### Table of transverse speed of sound and Young's modulus for crystals that contain tellurium

The transverse speed of sound and Young's modulus given here for 16 crystals that contain tellurium were calculated, with PET-MAD-S 1.6 as the method and UPET as the code. The mean atomic mass is listed for reference and follows from the formula, not from any calculation.

\begin{tabular}{lrrr}
\hline
crystal & mean atomic mass (u) & transverse speed of sound (km/s) & Young's modulus (GPa) \\
\hline
Sc8Te3Se5 (Imm2) & 71.08 & 2.8 & 102.9 \\
ZnTe (P6\_422) & 96.49 & 2.2 & 77.0 \\
MgTe (rock salt) & 75.95 & 2.6 & 77.0 \\
Zn8Te3Se2S3 (Pm) & 72.50 & 2.4 & 74.5 \\
Pd4Bi4Te3Se (R3) & 143.61 & 1.7 & 74.2 \\
CdSnTeS (P4/mmm) & 97.69 & 2.1 & 69.1 \\
AlGaCu2Te4 (Pc) & 91.77 & 2.0 & 60.7 \\
Zn3CdTe2Se2 (Fmm2) & 90.21 & 2.0 & 58.8 \\
Al2CuAgTe4 (P1) & 91.97 & 1.8 & 46.0 \\
ZnCd3Te2Se2 (Fmm2) & 101.97 & 1.7 & 45.5 \\
LiAl2AgTe4 (I-4) & 84.90 & 1.9 & 42.4 \\
BeCd4Te5 (R3m) & 109.67 & 1.6 & 37.1 \\
Cd10Te8SeS (Cm) & 112.80 & 1.5 & 34.4 \\
Cd3HgTe2S2 (P3m1) & 107.14 & 1.4 & 31.1 \\
Sb4Te4SeS (Pm) & 110.85 & 1.4 & 29.6 \\
Ag2SnTe2Se (Cmc2\_1) & 111.44 & 1.3 & 27.9 \\
\hline
\end{tabular}

As a rule, the transverse speed of sound tends to be higher where the Young's modulus is higher. Against the tendency, the transverse speed of sound of Pd4Bi4Te3Se is lower than that of Zn3CdTe2Se2 (1.7 km/s against 2.0 km/s), even though Pd4Bi4Te3Se has the higher Young's modulus (74.2 GPa against 58.8 GPa).

Keep in mind that a calculation like this cannot tell whether each of these crystals can be made, and some are known only on paper.